## Calculated change in volume per atom and distance to the site's neighbours of point defects in crystals that contain cadmium

In this experiment the change in volume per atom and distance to the site's neighbours of 16 point defects in crystals that contain cadmium were computed with PET-OMat-S, and UPET 0.3.1 was used for all runs. The table collects the results.

| crystal | crystal structure | defect | change in volume (%) | mean distance to neighbours (Å) |
|---|---|---|---|---|
| BeCd3Se2S2 | Cmm2 | In-doped, cell of 32 atoms | 3.724 | 2.59 |
| Zn2CdO3 | Cm | 25% Mn | 2.252 | 2.08 |
| ZnCdTe2 | P-4m2 | 12.5% Bi | 2.093 | 3.05 |
| Cd3Hg2SeS4 | I-4m2 | Sb-doped, cell of 30 atoms | 1.946 | 2.68 |
| Mg3Cd3Te5Se | P3m1 | Sb-doped, cell of 36 atoms | 1.746 | 3.03 |
| Zn2CdHgS4 | R3m | Se-doped, cell of 32 atoms | 0.921 | 2.59 |
| Mg2Cd3Se4S | Imm2 | Cl-doped, cell of 30 atoms | 0.899 | 2.83 |
| MgZn4CdO6 | Cm | Al-doped, cell of 24 atoms | -0.032 | 1.83 |
| Cd | hcp | Mg-doped, +2% biaxial strain in the (0001) plane, cell of 36 atoms | -0.220 | 3.16 |
| ZnIn4CdS8 | I-4m2 | Hf-doped, cell of 28 atoms | -0.223 | 2.57 |
| ZnCd2S3 | P3m1 | 16.7% P | -0.372 | 2.56 |
| CdHg2Te2Se | P3m1 | As-doped, cell of 24 atoms | -0.427 | 2.64 |
| CdHgTeS | Pmm2 | 12.5% Au, +2% biaxial strain in the (001) plane | -0.639 | 2.69 |
| Cd5Te3Se2 | R3m | 25% P | -1.101 | 2.65 |
| NaCdO2 | R-3m | 14.3% Mn | -2.573 | 1.96 |
| CdTe | zinc blende | 25% Si | -6.407 | 2.63 |

Of all crystals in the table, In-doped BeCd3Se2S2 has the largest change in volume per atom, at 3.724 %, and CdTe with 25% Si the smallest, at -6.407 %. Sorting by distance to the site's neighbours does not put the change in volume per atom values into any recognisable order. In-doped BeCd3Se2S2 and As-doped CdHg2Te2Se have nearly the same distance to the site's neighbours, 2.59 Å and 2.64 Å, but clearly different change in volume per atom: 3.724 % against -0.427 %.